Calculated Young's modulus and longitudinal speed of sound of crystals of space group Pm-3m

Using GPAW at the PBE level, the Young's modulus and longitudinal speed of sound were worked out for 15 crystals of space group Pm-3m, as the table shows.

```
crystal   Young's modulus (GPa)  longitudinal speed of sound (km/s)
CsK3Cl4                      21                                 3.4
Na3SI                        29                                 3.7
KNa3H4                       37                                 5.4
Li4BrCl3                     48                                 4.8
SnPb3Te4                     61                                 3.1
Pb4Se3S                      68                                 3.3
GePb3Se4                     73                                 3.4
Sc3GaSi                      97                                 6.0
Ge4Te3S                     100                                 4.3
Sc3TlC                      195                                 5.8
Sc3InC                      196                                 6.8
Sc3AlC                      199                                 8.2
Sc3GaC                      202                                 7.4
TaMo3C4                     442                                 7.5
Ti3TaC4                     472                                 8.5
```

Crystals with a higher longitudinal speed of sound mostly had a higher Young's modulus as well. One exception was KNa3H4 compared with GePb3Se4. Its longitudinal speed of sound was higher, at 5.4 km/s versus 3.4 km/s, but its Young's modulus, at 37 GPa, was lower than the 73 GPa of GePb3Se4. Na3SI and SnPb3Te4 likewise went against the trend. With 3.7 km/s, Na3SI had a higher longitudinal speed of sound than SnPb3Te4 with 3.1 km/s, while the Young's modulus of Na3SI, 29 GPa, was lower than that of SnPb3Te4, 61 GPa.